What follows is a table of 9 sheets that contain bromine with their band gap, net spin moment per atom and mean nearest-neighbour distance, each value calculated with r2SCAN in the unnamed code.

```
crystal,band gap (eV),net moment per atom (μB),mean nearest-neighbour distance (Å)
GaNiS2Br2,0.000,0.0,2.366
V2Br3Cl3,0.000,0.5,2.437
VBiP2Br2,0.000,0.1,2.499
RuBr3,0.000,0.2,2.505
Ga2Ni2S4Br3Cl,0.000,0.0,2.349
V2Br3ClF2,0.488,0.5,2.229
Ti2Br3Cl3,0.575,0.2,2.487
CrBrO,1.411,1.0,2.143
NiBr2,1.850,0.7,2.547
```

The band gap and the net spin moment per atom broadly go together here, so that a larger band gap usually comes with a larger net spin moment per atom. Ti2Br3Cl3 and V2Br3Cl3 go against the trend. With a band gap of 0.575 eV, Ti2Br3Cl3 lies above V2Br3Cl3 at 0.000 eV, while its net spin moment per atom is smaller, at 0.2 μB against 0.5 μB.